### Calculated density of states near the Fermi level and formation energy of crystals of space group C2/m that contain platinum

Table 1 gives calculated values of density of states near the Fermi level and formation energy for 16 crystals of space group C2/m that contain platinum. The calculations used PBE and were run in Quantum ESPRESSO. The mean atomic mass is included for reference. It is obtained from the formula rather than computed.

| crystal | DOS within 0.2 eV of the Fermi level (states/eV per atom) | mean atomic mass (u) | formation energy (eV/atom) |
|---|---|---|---|
| CuAu2Pt3 | 0.546 | 174 | -0.0416 |
| Pt4SiGe | 0.258 | 147 | -0.5496 |
| PdPt | 1.976 | 151 | -0.0228 |
| Cu2PdPt | 0.487 | 107 | -0.1270 |
| Al5Co2Pt3 | 0.436 | 84 | -0.7852 |
| Ga2Pt3Sb2 | 0.361 | 138 | -0.4789 |
| Fe4Co2NiPt | 0.864 | 74 | -0.0537 |
| Fe2Ni3Pt3 | 1.048 | 109 | -0.1032 |
| HgPd2Pt | 0.957 | 152 | -0.0371 |
| Fe3CoPt4 | 0.619 | 126 | -0.2224 |
| Co2PdPtO4 | 0.195 | 60 | -0.8382 |
| Fe2Pt | 0.814 | 102 | -0.0983 |
| Pt3Te2Se4 | 0.286 | 128 | -0.3555 |
| V2PtP2Br2 | 0.525 | 74 | -0.6130 |
| Co2NiPdPt2 | 1.094 | 112 | -0.0570 |
| Cu6Pt | 0.332 | 82 | -0.0546 |

The data show a tendency for the formation energy and the density of states near the Fermi level to move together. A crystal with a higher formation energy mostly has a higher density of states near the Fermi level. One exception concerns CuAu2Pt3 and Fe2Ni3Pt3. Of the two, CuAu2Pt3 has the higher formation energy, at -0.0416 eV/atom compared with -0.1032 eV/atom. Its density of states near the Fermi level of 0.546 states/eV per atom is nevertheless lower than the 1.048 states/eV per atom found for Fe2Ni3Pt3. Across the table, the density of states near the Fermi level is highest for PdPt and lowest for Co2PdPtO4. The two values are 1.976 states/eV per atom and 0.195 states/eV per atom. The 3 crystals that contain nickel have a mean density of states near the Fermi level of 1.002 states/eV per atom. The remaining crystals average 0.599 states/eV per atom.